**Mean nearest-neighbour distance and surface energy for a set of films that contain platinum**

Below are calculated values of mean nearest-neighbour distance and surface energy for 14 films that contain platinum. The calculations used PET-OMat-S in UPET 0.3.1.

| crystal | crystal structure | film | mean nearest-neighbour distance (Å) | surface energy (J/m²) |
|---|---|---|---|---|
| PtGe2(010) | Pnnm | 15.5 Å | 2.53 | 0.9 |
| Al2Pt(111) | antifluorite | 6.8 Å | 2.52 | 1.1 |
| PtRu(11-20) | WC type | 6.8 Å | 2.61 | 2.3 |
| NiPtGe2(010) | P2_1/c | 14.8 Å | 2.43 | 1.0 |
| CrPtTe2(11-20) | P-3m1 | 8.4 Å | 2.70 | 0.3 |
| Cu3Pt(111) | Cu3Au type | 10.6 Å | 2.60 | 1.5 |
| PtTe2(10-10) | CdI2 type | 10.5 Å | 2.68 | 0.5 |
| Nb2PtRu(110) | P4/mmm | 4.0 Å | 2.63 | 2.2 |
| Ni3Pt(001) | C2/c | 3.7 Å | 2.44 | 2.1 |
| NiPt(11-20) | WC type | 8.0 Å | 2.57 | 2.2 |
| PtSi(001) | Pnma | 12.0 Å | 2.43 | 1.4 |
| Pt2SiGe(100) | Pmma | 4.9 Å | 2.46 | 0.5 |
| Cu5Pt(10-10) | P-3m1 | 9.0 Å | 2.51 | 1.6 |
| Fe3CoNiPt(110) | P4mm | 7.5 Å | 2.45 | 2.2 |

Knowing the mean nearest-neighbour distance of a crystal in this table says little about its surface energy.